# Band gaps across crystals that contain oxygen

The table below collects the band gaps for 10 crystals that contain oxygen, computed with SCAN in GPAW 26.7.0. These calculations start from structures relaxed earlier with another method, namely PBEsol. Mean atomic mass is different: there is no calculation behind it, just the chemical formula.

```json
[
  {"crystal": "ZrHfO4", "structure": "P-4m2", "band gap (eV)": 4.878, "mean atomic mass (u)": 55.62},
  {"crystal": "BaWO4", "structure": "I4_1/a", "band gap (eV)": 5.120, "mean atomic mass (u)": 64.19},
  {"crystal": "Sr2CuO3", "structure": "Immm", "band gap (eV)": 0.000, "mean atomic mass (u)": 47.80},
  {"crystal": "ZrHfO4", "structure": "R-3m", "band gap (eV)": 4.082, "mean atomic mass (u)": 55.62},
  {"crystal": "AlGaCu2O4", "structure": "P-31m", "band gap (eV)": 1.748, "mean atomic mass (u)": 35.97},
  {"crystal": "InCuO2", "structure": "R-3m", "band gap (eV)": 0.629, "mean atomic mass (u)": 52.59},
  {"crystal": "Mg3CuO4", "structure": "Pm-3m", "band gap (eV)": 0.000, "mean atomic mass (u)": 25.06},
  {"crystal": "HfO2", "structure": "P4_2/nmc", "band gap (eV)": 5.141, "mean atomic mass (u)": 70.16},
  {"crystal": "LiCuO2", "structure": "R-3m", "band gap (eV)": 1.019, "mean atomic mass (u)": 25.62},
  {"crystal": "RuO2", "structure": "fluorite", "band gap (eV)": 1.174, "mean atomic mass (u)": 44.36}
]
```

Here's one grouping: 5 crystals that contain copper, with a mean band gap of 0.679 eV, and the others, with a mean of 4.079 eV. As a rough rule in this table, a larger band gap goes along with a higher mean atomic mass, with some exceptions. Not every pair fits. With 1.748 eV, AlGaCu2O4 has a larger band gap than InCuO2 (0.629 eV), and still its mean atomic mass of 35.97 u is lower than that of InCuO2, 52.59 u. If you put LiCuO2 next to Sr2CuO3, you see the tendency fail again. The band gap of LiCuO2 is larger (1.019 eV against 0.000 eV), but its mean atomic mass (25.62 u) is lower than that of Sr2CuO3 (47.80 u).